## Calculated Young's modulus, formation energy and mean nearest-neighbour distance of crystals that contain indium

For 14 crystals that contain indium, the Young's modulus, formation energy and mean nearest-neighbour distance given below were calculated with PET-OMAD-S+D3(BJ) in UPET 0.3.1.

| crystal | structure | Young's modulus (GPa) | formation energy (eV/atom) | mean nearest-neighbour distance (Å) |
|---|---|---|---|---|
| Y2Sc4GaInN8 | Pm | 291 | -1.5948 | 2.2312 |
| Sc2AlIn2N5 | R3m | 299 | -1.0885 | 2.1892 |
| Al2Ga3InN6 | Cm | 231 | -0.8322 | 1.9217 |
| AlGaInN3 | Cm | 210 | -0.7391 | 1.9325 |
| LiInCd2Se4 | I-42m | 37 | -0.6423 | 2.5182 |
| Ga6InN7 | R3m | 228 | -0.5546 | 1.9431 |
| Al5InP6 | P3m1 | 103 | -0.4386 | 2.3583 |
| In2BN3 | Cmc2_1 | 244 | -0.3311 | 1.7692 |
| AlGa7In4As6P6 | P1 | 88 | -0.2311 | 2.4089 |
| AlIn2As3 | C222_1 | 71 | -0.2009 | 2.4946 |
| AlGa3In2Sb2As4 | C2 | 68 | -0.1325 | 2.5051 |
| In6SbAs2P3 | P31m | 65 | -0.0943 | 2.5627 |
| AlInBiP | Pm | 52 | 0.0095 | 2.5108 |
| Al2In4B2Sb3As5 | P1 | 73 | 0.0894 | 2.3454 |

The Young's modulus ranges from 37 GPa for LiInCd2Se4 to 299 GPa for Sc2AlIn2N5. The mean nearest-neighbour distance broadly decreases as the Young's modulus increases across the table. Compared with AlGaInN3, Y2Sc4GaInN8 has a higher Young's modulus (291 GPa against 210 GPa) but a larger mean nearest-neighbour distance (2.2312 Å against 1.9325 Å), contrary to the trend. A further exception is Sc2AlIn2N5, which has a higher Young's modulus than Al2Ga3InN6 (299 GPa against 231 GPa) but a larger mean nearest-neighbour distance (2.1892 Å against 1.9217 Å). Crystals that contain nitrogen, 6 in number, average 250 GPa in Young's modulus, while the remainder average 70 GPa.